Listed below are the Young's modulus, elastic constant C11 and density of 15 crystals of space group P3m1, as calculated with PET-OMat-S in UPET.

```
crystal,Young's modulus (GPa),C11 (GPa),density (g/cm³)
GaAuBi2,9.73,39.8,8.465
CsNaNbSe2,23.19,42.3,4.571
SrAlCdSi2,43.60,70.6,3.845
Mg3Cd4HgSe4S4,43.62,71.3,4.495
Ga2InSb3,56.14,72.0,5.320
Zn4Se3S,72.15,96.4,4.838
CuAuPd2,116.37,209.9,12.902
Ti2Al9Ni2Cu2,138.45,171.3,4.123
GaB2PN2,145.72,256.9,4.216
CuAgIr,173.39,321.5,13.754
AlB2PN2,177.30,306.6,3.099
Co9Cu5,187.94,287.1,8.997
Co5Ni2Cu,218.21,302.1,9.038
TaVN,251.13,395.0,11.179
HfTiTa2Nb2C6,440.76,506.0,10.333
```

The Young's modulus is highest for HfTiTa2Nb2C6 (440.76 GPa) and lowest for GaAuBi2 (9.73 GPa). Crystals with a higher elastic constant C11 mostly have a higher Young's modulus as well. CuAgIr and Co9Cu5 go against this tendency. With an elastic constant C11 of 321.5 GPa, CuAgIr is above Co9Cu5 (287.1 GPa), while the Young's modulus of CuAgIr, 173.39 GPa, is lower than that of Co9Cu5, 187.94 GPa. Among the entries, 3 crystals contain selenium. Their Young's modulus averages 46.32 GPa, and that of the other crystals 163.23 GPa.